### Results for crystals of space group Imm2: isotopically pure lattice thermal conductivity at 300 K and Young's modulus

For 6 crystals of space group Imm2 I computed the isotopically pure lattice thermal conductivity at 300 K and Young's modulus with PET-OMAD-S in UPET. The table gives the results.

| crystal | lattice thermal conductivity at 300 K, single isotopes (W/(m K)) | Young's modulus (GPa) |
|---|---|---|
| MgCd2S3 | 9.1 | 46 |
| Si9Sn | 27.3 | 110 |
| Al5SbAs4 | 32.9 | 87 |
| Si9Ge | 45.5 | 124 |
| B3SbAsP | 174.6 | 231 |
| AlIn2P3 | 28.4 | 85 |

The Young's modulus and the isotopically pure lattice thermal conductivity at 300 K tend to go together: a higher Young's modulus mostly comes with a higher isotopically pure lattice thermal conductivity at 300 K. One exception is Si9Sn: its Young's modulus is higher than that of Al5SbAs4 (110 GPa against 87 GPa), yet its isotopically pure lattice thermal conductivity at 300 K is lower (27.3 W/(m K) against 32.9 W/(m K)). B3SbAsP has the highest Young's modulus in the table (231 GPa), and MgCd2S3 has the lowest Young's modulus (46 GPa).